## Point defects in crystals that contain oxygen: distance to the site's neighbours and maximum atomic spin moment

This table covers 12 point defects in crystals that contain oxygen. The distance to the site's neighbours and maximum atomic spin moment shown for each were calculated with PBE, with VASP 6.6.1 as the code.

| crystal | crystal structure | defect | mean distance to neighbours (Å) | max. spin moment of an atom (μB) |
|---|---|---|---|---|
| Y2O3 | P-3m1 | 16.7% N | 2.5960 | 0.516 |
| ScGaIn2O6 | R3 | Sr-doped, cell of 40 atoms | 2.4460 | 0.080 |
| Ti2MnNiO6 | R3 | Cu-doped, cell of 40 atoms | 2.1859 | 4.201 |
| Ni2SiO4 | spinel | In-doped, cell of 28 atoms | 2.1660 | 1.563 |
| BaZrO3 | Cmmm | 4.17% N, +0.8% biaxial strain in the (110) plane | 2.1648 | 0.467 |
| VO2 | P4_2/mnm | In-doped, cell of 24 atoms | 2.1504 | 1.080 |
| Zn3Cd2O5 | Cm | N-doped, cell of 30 atoms | 2.1036 | 0.413 |
| Li8HfO6 | R-3 | 16.7% N | 2.1030 | 0.505 |
| ZnGeO3 | R-3 | Ga-doped, cell of 40 atoms | 1.9792 | 0.073 |
| NaNbO3 | R3c | 8.33% N | 1.9746 | 0.468 |
| Sr2FeRuO6 | Fm-3m | 16.7% N | 1.7806 | 2.519 |
| Sr2MgB2O6 | C2/m | 25% Ge | 1.7712 | 0.281 |

- The maximum atomic spin moment is largest for Cu-doped Ti2MnNiO6 (4.201 μB) and smallest for Ga-doped ZnGeO3 (0.073 μB).
- The maximum atomic spin moment does not follow the distance to the site's neighbours in any obvious way here.
- With distances to the site's neighbours of 2.1859 Å and 2.1648 Å, Cu-doped Ti2MnNiO6 and BaZrO3 with 4.17% N are almost level, but the maximum atomic spin moment separates them clearly: 4.201 μB against 0.467 μB.